Data set of crystals of three elements with effective hole mass and band gap

With TASK in VASP 6.6.1, the effective hole mass and band gap were calculated for 10 crystals of three elements. The table collects the results. All structures were first relaxed with r2SCAN, and these relaxed structures were used here.

```json
[
  {"crystal": "YScN2", "structure": "Pmmn", "hole mass (mₑ)": 0.37, "band gap (eV)": 0.93},
  {"crystal": "Mn3MoO6", "structure": "R-3", "hole mass (mₑ)": 1.64, "band gap (eV)": 0.54},
  {"crystal": "Zn2TeSe", "structure": "I-42d", "hole mass (mₑ)": 0.38, "band gap (eV)": 2.62},
  {"crystal": "Ta2ZnO6", "structure": "P4_2/mnm", "hole mass (mₑ)": 1.89, "band gap (eV)": 4.01},
  {"crystal": "BSi2As", "structure": "I-42d", "hole mass (mₑ)": 0.24, "band gap (eV)": 0.45},
  {"crystal": "Ta2MoO8", "structure": "Cmm2", "hole mass (mₑ)": 2.32, "band gap (eV)": 1.88},
  {"crystal": "BaSrSn", "structure": "half-Heusler", "hole mass (mₑ)": 0.76, "band gap (eV)": 1.03},
  {"crystal": "Na3AsS4", "structure": "I-42m", "hole mass (mₑ)": 2.43, "band gap (eV)": 3.31},
  {"crystal": "HfSnS4", "structure": "I-4", "hole mass (mₑ)": 1.39, "band gap (eV)": 2.38},
  {"crystal": "Ga2InSb3", "structure": "Imm2", "hole mass (mₑ)": 0.07, "band gap (eV)": 0.46}
]
```

Across the table, a larger effective hole mass is mostly found in crystals whose band gap is larger. Not every pair follows this. Zn2TeSe has a larger band gap than Mn3MoO6, 2.62 eV against 0.54 eV, yet its effective hole mass is smaller: 0.38 mₑ against 1.64 mₑ. At the top end of the band gap range stands Ta2ZnO6 with 4.01 eV. The bottom end is BSi2As with 0.45 eV.